Table of mean nearest-neighbour distance and density for crystals of space group Cm that contain oxygen

This entry records mean nearest-neighbour distance and density of 18 crystals of space group Cm that contain oxygen. The values were calculated with MACE-MPA-0, using MACE 0.3.16. Unlike the other columns, the mean atomic mass followed directly from the formula.

<table>
<tr><th>crystal</th><th>mean atomic mass (u)</th><th>mean nearest-neighbour distance (Å)</th><th>density (g/cm³)</th></tr>
<tr><td>SnSeO</td><td>71</td><td>2.337</td><td>5.7</td></tr>
<tr><td>La5LuO9</td><td>68</td><td>2.315</td><td>6.9</td></tr>
<tr><td>Bi2Sb2PClO4</td><td>79</td><td>2.297</td><td>6.8</td></tr>
<tr><td>LaBi3O8</td><td>74</td><td>2.160</td><td>8.0</td></tr>
<tr><td>CdSnO2</td><td>66</td><td>2.156</td><td>5.7</td></tr>
<tr><td>MgCd2CoO4</td><td>47</td><td>2.056</td><td>5.3</td></tr>
<tr><td>Ba2SrTi4PbO12</td><td>48</td><td>2.041</td><td>6.0</td></tr>
<tr><td>MgZn4O5</td><td>37</td><td>1.996</td><td>4.9</td></tr>
<tr><td>ZnCdGe2O4</td><td>48</td><td>1.966</td><td>5.0</td></tr>
<tr><td>MgCu5O6</td><td>37</td><td>1.958</td><td>5.2</td></tr>
<tr><td>Ti4SN4O</td><td>30</td><td>1.923</td><td>2.8</td></tr>
<tr><td>LaAlO3</td><td>43</td><td>1.897</td><td>4.8</td></tr>
<tr><td>HfNbSiGeO8</td><td>42</td><td>1.884</td><td>5.8</td></tr>
<tr><td>CaNbVO6</td><td>31</td><td>1.874</td><td>3.8</td></tr>
<tr><td>ZnGeO3</td><td>37</td><td>1.856</td><td>5.4</td></tr>
<tr><td>BeCu3O4</td><td>33</td><td>1.799</td><td>5.4</td></tr>
<tr><td>SiO2</td><td>20</td><td>1.620</td><td>1.7</td></tr>
<tr><td>CsAgH4SO5</td><td>30</td><td>1.485</td><td>3.2</td></tr>
</table>

On the whole, a higher mean atomic mass went with a larger mean nearest-neighbour distance in this table. Against this tendency, ZnGeO3 had a higher mean atomic mass than Ti4SN4O (37 u and 30 u) but a smaller mean nearest-neighbour distance (1.856 Å and 1.923 Å). In mean nearest-neighbour distance, the table spanned 1.485 Å (CsAgH4SO5) to 2.337 Å (SnSeO).